**Results for crystals of space group P-3m1: lattice parameter a and net spin moment per atom**

The table below lists the lattice parameter a and net spin moment per atom of 13 crystals of space group P-3m1, all calculated with rVV10 in the unnamed code.

```
crystal     a (Å)  net moment per atom (μB)
V2Pb2Te5   4.2669                     0.463
Mn2Pb2Te5  4.2426                     0.906
V2Sn2Te5   4.2313                     0.464
Ga2Fe2Te5  4.1109                     0.598
Ga2Fe2Se5  3.8399                     0.714
MnGa2S4    3.7403                     0.703
FeBrCl     3.6521                     1.333
Ga2CoS4    3.6412                     0.143
ReSn2S6    3.6364                     0.097
ZrTi2VSe8  3.6197                     0.089
VSe2       3.4154                     0.260
CrS2       3.3723                     0.688
Ga2Fe2O5   3.1684                     0.914
```

We looked for a connection between lattice parameter a and net spin moment per atom in these data but found none that is clear. The mean net spin moment per atom is 0.890 μB for the 4 crystals that contain iron and 0.424 μB for all other crystals in the table.